Below are longitudinal speed of sound, density, mean nearest-neighbour distance and bulk modulus of 8 crystals that contain cadmium. They come from r2SCAN+D4 calculations run in VASP 6.6.1.

```
crystal	longitudinal speed of sound (km/s)	density (g/cm³)	mean nearest-neighbour distance (Å)	bulk modulus (GPa)
CsCdSb (P4/nmm)	2.5	5.6	3.252	20.69
KCdSb (P4/nmm)	3.1	4.8	3.167	26.54
CaCd (CsCl type)	3.8	4.6	3.294	36.06
Mg3CdTe3S (Pmm2)	4.0	4.1	2.634	43.44
MgCdHg2Te3S (Pm)	3.2	6.2	2.662	43.81
CdHg3Te3S (Pmm2)	2.9	7.2	2.701	44.89
Cd2SeS (P4/mmm)	4.4	6.5	2.780	78.63
CdS (rock salt)	4.8	6.0	2.719	85.79
```

The highest longitudinal speed of sound belongs to CdS. The lowest belongs to CsCdSb. The longitudinal speed of sound and the bulk modulus tend to rise together. CaCd and CdHg3Te3S go against the tendency. The longitudinal speed of sound is higher for CaCd, at 3.8 km/s against 2.9 km/s. Its bulk modulus is still lower, at 36.06 GPa against 44.89 GPa. The 5 crystals that contain sulfur have a mean longitudinal speed of sound of 3.9 km/s. The others average 3.1 km/s.